Below are calculated volume per atom, density and formation energy for 14 crystals of space group R-3m. The calculations used revPBE and ran in SIESTA. Unlike the other values, the mean atomic mass is fixed by the formula alone.

| crystal | volume per atom (Å³) | density (g/cm³) | formation energy (eV/atom) | mean atomic mass (u) |
|---|---|---|---|---|
| ScAlN2 | 10.1 | 4.09 | -1.537 | 24.99 |
| VNi4Si10 | 14.1 | 4.46 | -0.234 | 37.77 |
| ScGaN2 | 10.9 | 5.44 | -0.974 | 35.67 |
| LiY3Cd2Pd2 | 24.5 | 6.04 | -0.318 | 88.91 |
| Zr3NbO8 | 11.2 | 6.11 | -3.072 | 41.21 |
| YGaN2 | 12.5 | 6.19 | -0.815 | 46.66 |
| ScInN2 | 12.6 | 6.21 | -0.818 | 46.95 |
| ZrTiN2 | 11.1 | 6.27 | -1.759 | 41.78 |
| Zr3HfO8 | 11.3 | 7.08 | -3.367 | 48.35 |
| SrAg4Sb2 | 25.0 | 7.23 | -0.335 | 108.95 |
| InTl | 30.6 | 8.65 | 0.028 | 159.60 |
| ScTaC2 | 11.9 | 8.72 | -0.769 | 62.48 |
| ZrTaGe2 | 19.7 | 8.79 | -0.304 | 104.36 |
| ZrTaC2 | 12.1 | 10.13 | -0.858 | 74.05 |

The density ranges from 4.09 g/cm³ for ScAlN2 up to 10.13 g/cm³ for ZrTaC2. Crystals with a higher mean atomic mass mostly have a higher density as well. The rule is not strict, though. The tendency does not hold for LiY3Cd2Pd2 and ZrTiN2. With 88.91 u against 41.78 u, LiY3Cd2Pd2 has the higher mean atomic mass, but with 6.04 g/cm³ against 6.27 g/cm³, its density is lower. LiY3Cd2Pd2 has the heavier atoms, but it is still less dense than ZrTiN2. Density is the mean atomic mass over the volume per atom. The volume per atom of LiY3Cd2Pd2 is 24.5 Å³, and that of ZrTiN2 is 11.1 Å³. The larger volume decides the matter. On average, the density is 9.21 g/cm³ for the 3 crystals that contain tantalum, and 6.16 g/cm³ for the others.